Here we gather the calculated Fermi velocity and density of states at the Fermi level of 6 crystals of two elements. Every value was obtained with LDA using Elk 10.4.9. Before these calculations, the crystal structures had been relaxed with a different method, namely PBE+D3(BJ).

<table>
<tr><th>crystal</th><th>structure</th><th>mean Fermi velocity (×10⁵ m/s)</th><th>DOS at the Fermi level (states/eV per atom)</th></tr>
<tr><td>PtTe2</td><td>CdI2 type</td><td>5.9</td><td>0.454</td></tr>
<tr><td>IrSe2</td><td>CdI2 type</td><td>4.4</td><td>0.631</td></tr>
<tr><td>TaS2</td><td>R3m</td><td>2.8</td><td>0.785</td></tr>
<tr><td>HfCl</td><td>R-3m</td><td>2.6</td><td>0.239</td></tr>
<tr><td>ZrCl</td><td>wurtzite</td><td>2.6</td><td>1.281</td></tr>
<tr><td>ZrCl</td><td>R-3m</td><td>2.1</td><td>0.305</td></tr>
</table>

The two ends of the table in density of states at the Fermi level are ZrCl (wurtzite), with 1.281 states/eV per atom, and HfCl, with 0.239 states/eV per atom, the former having the highest density of states at the Fermi level and the latter the lowest density of states at the Fermi level. Comparing the Fermi velocity with the density of states at the Fermi level across the table, we find no consistent pattern connecting them.